This table holds calculated values, not measured ones: the density of states near the Fermi level and formation energy of 8 crystals that contain tantalum, obtained with HSE06 in VASP. The mean atomic mass is given by the formula and does not depend on the calculations.

```
crystal    structure  DOS within 0.2 eV of the Fermi level (states/eV per atom)  formation energy (eV/atom)  mean atomic mass (u)
Ta3WC4         Pm-3m                                                       0.28                       -0.46                    97
TiTa3C4        Pm-3m                                                       0.22                       -0.85                    80
TaPt       CsCl type                                                       1.05                       -0.34                   188
TaAl3         I4/mmm                                                       0.08                       -0.41                    65
TaC      zinc blende                                                       0.26                       -0.17                    96
Ta3MoC4        Pm-3m                                                       0.31                       -0.49                    86
TaSn     zinc blende                                                       0.60                        1.67                   150
TaGe     zinc blende                                                       0.50                        1.07                   127
```

I find the highest density of states near the Fermi level for TaPt, 1.05 states/eV per atom, and the lowest for TaAl3, 0.08 states/eV per atom. On the whole, the mean atomic mass is higher where the density of states near the Fermi level is higher, though not in every case. Compare Ta3MoC4 with Ta3WC4. Although Ta3MoC4 has the higher density of states near the Fermi level, 0.31 states/eV per atom against 0.28 states/eV per atom, its mean atomic mass of 86 u is lower than that of Ta3WC4, 97 u. Of the crystals in the table, 4 contain carbon. Their mean density of states near the Fermi level is 0.27 states/eV per atom, while the others average 0.56 states/eV per atom.